For this report I calculated the Debye temperature, Poisson's ratio and mean nearest-neighbour distance of 14 crystals of two elements with AM05, using SIESTA 5.4.2, and the results are collected in the table.

```
crystal,structure,elastic Debye temperature (K),Poisson's ratio,mean nearest-neighbour distance (Å)
LiH,rock salt,1208.1,0.0597,2.0110
ZrN,rock salt,682.5,0.2484,2.2794
CoSi,P2_13,675.3,0.2687,2.2983
AlRh,CsCl type,497.4,0.2917,2.5761
InN,wurtzite,357.8,0.3195,2.1716
LaS,rock salt,313.6,0.2881,2.9183
ScAg,CsCl type,290.9,0.3300,2.9299
SrPd2,cubic Laves,264.0,0.3237,2.9020
PbS,rock salt,227.8,0.2609,2.9777
SnSb,rock salt,223.5,0.2869,3.0594
CdSe,wurtzite,180.8,0.3614,2.6612
SrHg,CsCl type,173.6,0.2984,3.3524
NaIn3,Cu3Au type,165.3,0.3201,3.2868
AgBr,zinc blende,97.5,0.4385,2.6988
```

Of all the crystals in the table, SrHg has the largest mean nearest-neighbour distance (3.3524 Å) and LiH the smallest (2.0110 Å). As far as I can see, the mean nearest-neighbour distance tends to be smaller where the Debye temperature is higher, with some exceptions. For ScAg and CdSe, the relation is reversed. The Debye temperature of ScAg is higher (290.9 K against 180.8 K), but its mean nearest-neighbour distance is larger (2.9299 Å against 2.6612 Å).